### Crystals of space group P-4m2: volume per atom and lattice parameter c

Using VASP 6.6.1 with optB86b-vdW, we calculated the volume per atom and lattice parameter c for 10 crystals of space group P-4m2. The table shows what came out.

```
crystal  volume per atom (Å³)  c (Å)
GaAgSe2                 25.01   6.31
GaInBi2                 35.63   6.60
SiGe2Pb                 26.91   6.12
SiGe2C                  16.58   5.17
Al2AsP                  21.91   5.60
B2AsN                    9.64   4.30
MgGeP2                  22.36   5.93
ZrNbO4                  10.88   5.10
ZrHfSe4                 23.67   6.70
ZnGeP2                  20.30   5.50
```

Crystals with a larger volume per atom mostly have a larger lattice parameter c as well. The tendency does not hold everywhere. Compare SiGe2Pb and ZrHfSe4: the volume per atom is 26.91 Å³ for SiGe2Pb and 23.67 Å³ for ZrHfSe4, while the lattice parameter c is 6.12 Å for SiGe2Pb and 6.70 Å for ZrHfSe4, so the lattice parameter c of SiGe2Pb is smaller. GaInBi2 has the largest volume per atom here, 35.63 Å³, while B2AsN has the smallest volume per atom, 9.64 Å³.